Formation energy and volume per atom for a set of crystals of space group Cmcm: calculated values

Calculations with PBE+U in VASP were carried out for 11 crystals of space group Cmcm. The table gives the resulting formation energy and volume per atom.

```
crystal    formation energy (eV/atom)  volume per atom (Å³)
Eu3Fe2Sn3                       -0.26                 26.82
Cs2GdAu7                        -0.30                 28.47
GdAl10Ru2                       -0.50                 16.47
CsK2Ni2O4                       -1.28                 17.60
K2Na4MnO5                       -1.56                 14.92
NaVCoO4                         -2.06                 12.39
Tl2CoF5                         -2.17                 19.83
BaMn2O4                         -2.27                 14.84
Rb2NiF5                         -2.52                 18.16
BaV2B2O7                        -2.80                 13.22
CaLuCrO4                        -3.12                 12.07
```

There is a general tendency for the formation energy to be higher in crystals with a larger volume per atom. One departure from the trend concerns Tl2CoF5 and GdAl10Ru2. With a volume per atom of 19.83 Å³, Tl2CoF5 lies above GdAl10Ru2 at 16.47 Å³, but its formation energy, -2.17 eV/atom, is lower than that of GdAl10Ru2, -0.50 eV/atom. The volume per atom ranges from 12.07 Å³ for CaLuCrO4 to 28.47 Å³ for Cs2GdAu7. The 6 crystals that contain oxygen have a mean volume per atom of 14.17 Å³, compared with 21.95 Å³ for the remaining ones.